**Table of band gap, Debye temperature and elastic constant C44 for crystals that contain tellurium**

The table lists the band gap, Debye temperature and elastic constant C44 of 14 crystals that contain tellurium, which we calculate with rev-vdW-DF2 in CP2K.

| crystal | band gap (eV) | elastic Debye temperature (K) | C44 (GPa) |
|---|---|---|---|
| Rb2Te (antifluorite) | 1.70 | 120 | 5.5 |
| Hg2TeSe (R3m) | 0.00 | 124 | 9.0 |
| CdTe (zinc blende) | 0.48 | 150 | 16.9 |
| Ga2Te2Se (R-3m) | 0.00 | 159 | 8.3 |
| BaTe (rock salt) | 1.51 | 176 | 11.1 |
| Pb2TeSe (P4/mmm) | 0.16 | 184 | 14.2 |
| BaAl2Te4 (I422) | 1.67 | 188 | 19.3 |
| Cd5Te4Se (I4/mmm) | 0.00 | 198 | 17.7 |
| GeSnTeSe (R3m) | 0.40 | 210 | 26.6 |
| ZnTe (zinc blende) | 0.94 | 211 | 27.4 |
| Sn5Te4Se (I4/mmm) | 0.00 | 220 | 15.9 |
| Sn2TeSe (P4/mmm) | 0.00 | 221 | 14.9 |
| B2Te5 (I4/m) | 0.66 | 229 | 23.5 |
| Ge2TeSe (P4/mmm) | 0.00 | 293 | 24.8 |

Rb2Te gives the lowest elastic constant C44 we find in this table, 5.5 GPa, while ZnTe gives the highest elastic constant C44, 27.4 GPa. The elastic constant C44 tends to rise with the Debye temperature: where the Debye temperature is higher, the elastic constant C44 is mostly higher too. Sn2TeSe and BaAl2Te4 go against this tendency: Sn2TeSe has the higher Debye temperature (221 K against 188 K), yet its elastic constant C44 is lower, 14.9 GPa against 19.3 GPa.